**Films that contain tungsten and their calculated work function and density of states near the Fermi level**

The table below collects the work function and density of states near the Fermi level of 7 films that contain tungsten, all of which were calculated at the r2SCAN level with VASP. The geometries entering these calculations stem from an earlier relaxation with PBEsol.

| crystal | crystal structure | film | work function (eV) | DOS within 0.2 eV of the Fermi level (states/eV per atom) |
|---|---|---|---|---|
| AlW2(001) | Fmmm | 6.5 Å | 5.77 | 1.1 |
| WSi2(101) | I4/mmm | 14.8 Å | 5.13 | 0.3 |
| IrW(100) | – | 11 Å, Ir at the surface | 5.06 | 0.7 |
| TaW2Mo(010) | Cmm2 | 6.8 Å | 4.83 | 0.9 |
| TaW2C3(11-20) | P-6m2 | 4.4 Å | 4.38 | 0.6 |
| VWSi4(0001) | – | 8 Å, W at the surface | 4.37 | 0.5 |
| Zr3Ru2WSi3(010) | Amm2 | 5.9 Å | 3.97 | 0.9 |

No consistent connection between the work function and the density of states near the Fermi level emerges from these data. At one end of the range of work functions stands AlW2(001) with 5.77 eV, at the other Zr3Ru2WSi3(010) with 3.97 eV. WSi2(101) and IrW(100) have nearly the same work function, 5.13 eV and 5.06 eV, but clearly different densities of states near the Fermi level, 0.3 states/eV per atom and 0.7 states/eV per atom. A mean work function of 4.49 eV is found for the 3 crystals that contain silicon, whereas the others reach an average of 5.01 eV.